This section reports the maximum shift of a host atom and outward shift of the neighbours of 16 point defects in crystals that contain gallium. The values were computed at the PBEsol level using GPAW 26.7.0.

```json
[
  {"crystal": "AlGa3Sb3As", "crystal structure": "R3m", "defect": "Al-on-Sb antisite (site 2 of 3), cell of 32 atoms", "max. shift of a host atom (Å)": 0.11, "mean outward shift of neighbours (Å)": -0.1},
  {"crystal": "Ga6Bi5Sb", "crystal structure": "Pmm2", "defect": "Ga vacancy (site 4 of 4), cell of 23 atoms", "max. shift of a host atom (Å)": 0.46, "mean outward shift of neighbours (Å)": -0.4},
  {"crystal": "CsGaS2", "crystal structure": "C2/c", "defect": "S vacancy, cell of 31 atoms", "max. shift of a host atom (Å)": 0.30, "mean outward shift of neighbours (Å)": -0.2},
  {"crystal": "Ga3In3Sb2As4", "crystal structure": "Cm", "defect": "In-on-Ga antisite (next to 3 As and 1 Sb), cell of 24 atoms", "max. shift of a host atom (Å)": 0.13, "mean outward shift of neighbours (Å)": 0.1},
  {"crystal": "Al5GaAs6", "crystal structure": "Pmm2", "defect": "Al vacancy (site 2 of 3), cell of 23 atoms", "max. shift of a host atom (Å)": 0.32, "mean outward shift of neighbours (Å)": -0.2},
  {"crystal": "AlGa4As5", "crystal structure": "R3m", "defect": "As vacancy (site 2 of 5), cell of 29 atoms", "max. shift of a host atom (Å)": 0.75, "mean outward shift of neighbours (Å)": -0.2},
  {"crystal": "TiGa3", "crystal structure": "I4/mmm", "defect": "Ti-on-Ga antisite (site 2 of 2), cell of 36 atoms", "max. shift of a host atom (Å)": 0.09, "mean outward shift of neighbours (Å)": 0.0},
  {"crystal": "Al2GaAs3", "crystal structure": "Imm2", "defect": "As vacancy (next to 2 Al and 2 Ga), cell of 29 atoms", "max. shift of a host atom (Å)": 0.35, "mean outward shift of neighbours (Å)": -0.3},
  {"crystal": "GaTe", "crystal structure": "rock salt", "defect": "Te-on-Ga antisite, cell of 32 atoms", "max. shift of a host atom (Å)": 0.13, "mean outward shift of neighbours (Å)": 0.1},
  {"crystal": "TiAlGa", "crystal structure": "I4_1md", "defect": "Al vacancy (next to 2 Al, 4 Ga and 6 Ti), cell of 23 atoms", "max. shift of a host atom (Å)": 0.10, "mean outward shift of neighbours (Å)": 0.0},
  {"crystal": "Ga6SbAs5", "crystal structure": "Cm", "defect": "Sb-on-As antisite (site 3 of 5), cell of 24 atoms", "max. shift of a host atom (Å)": 0.13, "mean outward shift of neighbours (Å)": 0.1},
  {"crystal": "AlGa5As6", "crystal structure": "P3m1", "defect": "Al-on-As antisite (site 5 of 6), cell of 36 atoms", "max. shift of a host atom (Å)": 0.13, "mean outward shift of neighbours (Å)": 0.0},
  {"crystal": "LiGaTe2", "crystal structure": "P-4m2", "defect": "Ga vacancy, cell of 31 atoms", "max. shift of a host atom (Å)": 0.42, "mean outward shift of neighbours (Å)": -0.4},
  {"crystal": "GaAlAs2", "crystal structure": "R3m", "defect": "Al vacancy, cell of 27 atoms", "max. shift of a host atom (Å)": 0.28, "mean outward shift of neighbours (Å)": -0.3},
  {"crystal": "AlGaInAs3", "crystal structure": "Cm", "defect": "In-on-As antisite (site 3 of 6), cell of 24 atoms", "max. shift of a host atom (Å)": 0.22, "mean outward shift of neighbours (Å)": 0.1},
  {"crystal": "Al2GaBAs4", "crystal structure": "Cm", "defect": "Al vacancy (site 1 of 2), cell of 31 atoms", "max. shift of a host atom (Å)": 0.70, "mean outward shift of neighbours (Å)": -0.2}
]
```

- The maximum shift of a host atom ranges from 0.09 Å for the Ti-on-Ga antisite in TiGa3 to 0.75 Å for the As vacancy in AlGa4As5.
- The table shows a tendency for the outward shift of the neighbours to decrease as the maximum shift of a host atom increases.
- The tendency does not hold for the In-on-As antisite in AlGaInAs3 and the Al-on-Sb antisite in AlGa3Sb3As. Of the two, the In-on-As antisite in AlGaInAs3 has the larger maximum shift of a host atom, at 0.22 Å compared with 0.11 Å. Its outward shift of the neighbours, however, is larger: 0.1 Å compared with -0.1 Å.